On the effective hole mass, effective electron mass and band gap of crystals of four elements

The following table contains the effective hole mass, effective electron mass and band gap of 7 crystals of four elements. These values were obtained by calculation with PBEsol, run in VASP. These calculations were based on structures that had earlier been relaxed with PBE.

| crystal | hole mass (mₑ) | electron mass (mₑ) | band gap (eV) |
|---|---|---|---|
| BaPb3S2O10 (Cm) | 2.5 | 0.8 | 3.42 |
| Ca2TaBiO6 (I4/m) | 0.5 | 0.6 | 2.46 |
| BaCaCl2F2 (R-3m) | 4.3 | 1.0 | 3.16 |
| InCuGeS4 (I-4) | 0.5 | 0.2 | 1.05 |
| Cs2Au2IBr5 (Fmm2) | 0.2 | 0.2 | 0.67 |
| Zn2SiSnO6 (R3) | 2.8 | 0.2 | 1.77 |
| SrCaMo2O8 (I-4) | 2.4 | 2.5 | 3.51 |

Of the crystals in the table, SrCaMo2O8 had the largest band gap, at 3.51 eV, and Cs2Au2IBr5 the smallest, at 0.67 eV. Crystals with a larger band gap tended to have a larger effective electron mass as well. Compared with BaCaCl2F2, BaPb3S2O10 had a larger band gap, 3.42 eV against 3.16 eV, and yet a smaller effective electron mass, 0.8 mₑ against 1.0 mₑ, contrary to the tendency. Averaged over the 3 crystals that contain calcium, the band gap was 3.04 eV, and over the remaining ones 1.73 eV.